Results for crystals of four elements: Fermi velocity and density of states near the Fermi level

This table holds calculated Fermi velocity and density of states near the Fermi level for 6 crystals of four elements. The calculations used PW91 and were run in FLEUR. The crystal structures were relaxed beforehand with PBE. The mean atomic mass needs no calculation. It is fixed by the formula.

| crystal | mean Fermi velocity (×10⁵ m/s) | mean atomic mass (u) | DOS within 0.2 eV of the Fermi level (states/eV per atom) |
|---|---|---|---|
| MnFeNiPd (Pmmm) | 3.1 | 69.0 | 1.0 |
| MnFeCoNi (Pmmm) | 2.4 | 57.1 | 1.0 |
| TaAlCoNi (P4mm) | 3.3 | 81.4 | 0.7 |
| NbCrCN (P3m1) | 2.6 | 42.7 | 0.5 |
| GaNiAgPd (Cm) | 5.2 | 85.7 | 0.5 |
| CuAuPtSn (F-43m) | 8.4 | 143.6 | 0.4 |

Where the density of states near the Fermi level is higher, the Fermi velocity is mostly lower. An exception: TaAlCoNi has a higher density of states near the Fermi level than NbCrCN (0.7 states/eV per atom against 0.5 states/eV per atom), yet its Fermi velocity of 3.3 ×10⁵ m/s is higher than the 2.6 ×10⁵ m/s of NbCrCN.